### Volume per atom and band gap of crystals that contain zinc

Below are volume per atom and band gap of 11 crystals that contain zinc. The values come from LDA calculations run in CP2K. Unlike the other columns, mean atomic mass is fixed by the formula.

| crystal | volume per atom (Å³) | mean atomic mass (u) | band gap (eV) |
|---|---|---|---|
| Zn2GeTe3 (P3m1) | 30.02 | 97.7 | 0.6 |
| ZnPbAsP (P3m1) | 23.74 | 94.6 | 0.0 |
| Zn3Sb2 (Pn-3m) | 23.72 | 87.9 | 0.0 |
| Zn3Te2S (I4/mmm) | 20.65 | 80.6 | 0.0 |
| Zn5HgS6 (P3m1) | 19.60 | 60.0 | 0.9 |
| ZnGaCu (Pmmm) | 15.17 | 66.2 | 0.0 |
| Ti3Zn (Cu3Au type) | 15.03 | 52.2 | 0.0 |
| CaZn2CdO4 (P3m1) | 13.81 | 43.4 | 0.8 |
| ZnMoO4 (I4_1/a) | 10.47 | 37.6 | 1.3 |
| Mg3ZnO4 (Cmmm) | 9.31 | 25.3 | 3.2 |
| MgZnAl4O8 (F-43m) | 9.23 | 23.3 | 4.6 |

- Mean band gap: 2.5 eV for the 4 crystals that contain oxygen, 0.2 eV for the rest.
- Crystals with a higher mean atomic mass mostly have a smaller band gap.
- Zn2GeTe3 and Zn3Te2S go against this tendency. Zn2GeTe3 has the higher mean atomic mass (97.7 u against 80.6 u), yet its band gap is larger: 0.6 eV against 0.0 eV.

LDA tends to give band gaps below the measured values.